Crystals that contain aluminium and their calculated band gaps

For 7 crystals that contain aluminium, we calculated the band gaps with optB88-vdW, using SIESTA 5.4.2, and collect the results in the following table. The geometries entering these calculations come from a prior relaxation with PBE. The mean atomic mass in the table is not a result of the calculations. It follows directly from the chemical formula.

```
crystal	mean atomic mass (u)	band gap (eV)
ScAlO3 (R32)	24	4.367
Sc4AlN5 (C2/m)	28	0.291
LaScAl2O6 (P-3m1)	33	3.588
LaTiAl2O6 (P4/mmm)	34	0.000
Sc2Al3Fe (R-3m)	38	0.000
Ti3Al2W3C4 (P-3m1)	66	0.000
Al2B3Sb5 (I-4m2)	70	0.233
```

The 3 crystals that contain oxygen have a mean band gap of 2.652 eV, compared with 0.131 eV for the remaining crystals. Looking down the table, one sees that the mean atomic mass mostly runs opposite to the band gap: crystals with a larger band gap usually have a lower mean atomic mass. The trend does not hold for Al2B3Sb5 and LaTiAl2O6. Although Al2B3Sb5 has the larger band gap of the two (0.233 eV against 0.000 eV), its mean atomic mass is higher than that of LaTiAl2O6 (70 u against 34 u).